## Calculated change in volume per atom and maximum gap near the Fermi level of point defects in crystals that contain titanium

This data set lists the change in volume per atom and maximum gap near the Fermi level of 18 point defects in crystals that contain titanium, all calculated with PBEsol in the unnamed plane-wave code.

| crystal | crystal structure | defect | change in volume (%) | max. gap near the Fermi level (eV) |
|---|---|---|---|---|
| BaTiO3 | Amm2 | 12.5% Lu | −2.0 | 2.15 |
| Ti3PbO7 | P2_1/m | Sb-doped, cell of 44 atoms | −1.0 | 2.14 |
| CaTiGeO5 | C2/c | V-doped, cell of 32 atoms | −0.6 | 2.20 |
| BaCaTi2O6 | Amm2 | Pb-doped, cell of 40 atoms | −0.4 | 2.22 |
| TiZnO3 | R-3 | Ga-doped, cell of 40 atoms | −0.2 | 2.97 |
| ZrTiO4 | P2/c | Hf-doped, cell of 36 atoms | −0.2 | 2.83 |
| SrTiO3 | I4/mcm | Na-doped, cell of 40 atoms | −0.1 | 1.91 |
| TiO2 | I4_1/amd | 5% H | −0.1 | 2.26 |
| ZrTiPb2O6 | Pmm2 | F-doped, cell of 40 atoms | 0.3 | 2.31 |
| Y2Ti2O7 | Fd-3m | N-doped, cell of 44 atoms | 0.5 | 1.94 |
| Ti2Pt2SiGe | P-4m2 | 12.5% Ta, −0.75% biaxial strain in the (001) plane | 0.6 | 0.90 |
| Zr3TiO8 | P-43m | 6.25% N | 0.6 | 2.89 |
| TiSi2O6 | C222 | Nb-doped, cell of 36 atoms | 1.2 | 3.54 |
| HfTi3O8 | Immm | Sn-doped, cell of 36 atoms | 1.5 | 2.08 |
| HfTi2VO8 | P2 | La-doped, cell of 48 atoms | 2.1 | 1.69 |
| LiLaTi2O6 | Pmm2 | Hf-doped, cell of 40 atoms | 2.2 | 2.22 |
| MgTi2O5 | Cmcm | S-doped, cell of 48 atoms | 2.3 | 2.07 |
| TiSiO4 | P2 | Cl-doped, cell of 36 atoms | 2.4 | 3.35 |

Among the crystals listed, the largest change in volume per atom belongs to Cl-doped TiSiO4 (2.4 %) and the smallest change in volume per atom to BaTiO3 with 12.5% Lu (−2.0 %). In this table, the change in volume per atom and the maximum gap near the Fermi level show no clear relation to each other.